Values of ionisation energy, electron affinity and minimum direct gap calculated for films that contain aluminium

Listed below are the ionisation energy, electron affinity and minimum direct gap of 9 films that contain aluminium, as calculated with HSE06 using VASP. All calculations were performed on structures previously relaxed with PBEsol.

```
crystal,crystal structure,film,ionisation energy (eV),electron affinity (eV),minimum direct gap (eV)
AlPO4(001),P2_1,4.5 Å,9.6,2.2,7.4
AlAgS2(110),I-42d,4.0 Å,7.0,3.2,4.1
Al5Ga2N7(110),–,"11 Å, Ga at the surface",6.8,3.1,3.9
AlInP2(11-20),P3m1,4.0 Å,6.2,3.4,3.0
AlGaPN(11-20),P3m1,5.2 Å,5.8,3.7,2.5
GaAlAs2(11-20),P3m1,10.0 Å,5.7,3.8,2.3
Al2SbAs(11-20),R3m,8.4 Å,5.5,4.0,1.9
AlSb(11-20),–,"11 Å, Sb at the surface",5.4,3.7,1.9
Al2GaSb3(010),Imm2,6.5 Å,5.1,4.8,1.0
```

Where the minimum direct gap is larger, the electron affinity is mostly smaller. An exception to this trend is GaAlAs2(11-20): its minimum direct gap is larger than that of AlSb(11-20) (2.3 eV vs 1.9 eV), yet its electron affinity is larger (3.8 eV vs 3.7 eV). The largest electron affinity in the table is found for Al2GaSb3(010), at 4.8 eV, and the smallest for AlPO4(001), at 2.2 eV.